### Crystals of the CsCl type that contain selenium: band gap and lattice parameter a

This table covers 7 crystals of the CsCl type that contain selenium. For each of them it gives the band gap and lattice parameter a. The values come from PBEsol calculations run in VASP.

| crystal | band gap (eV) | a (Å) |
|---|---|---|
| SnSe | 0.00 | 3.6012 |
| PbSe | 0.00 | 3.7071 |
| TiSe | 0.00 | 3.1579 |
| InSe | 0.00 | 3.5597 |
| CaSe | 0.62 | 3.5982 |
| BaSe | 1.11 | 3.9132 |
| SrSe | 1.20 | 3.7610 |

BaSe has the largest lattice parameter a of the table, 3.9132 Å. TiSe has the smallest, 3.1579 Å. The table shows a tendency. A larger band gap usually comes with a larger lattice parameter a. CaSe and PbSe go against this tendency. CaSe has the larger band gap, 0.62 eV against 0.00 eV. Yet its lattice parameter a is smaller, 3.5982 Å against 3.7071 Å. In the series CaSe 3.5982 Å, SrSe 3.7610 Å, BaSe 3.9132 Å, one element moves down its group. The lattice parameter a rises at each step.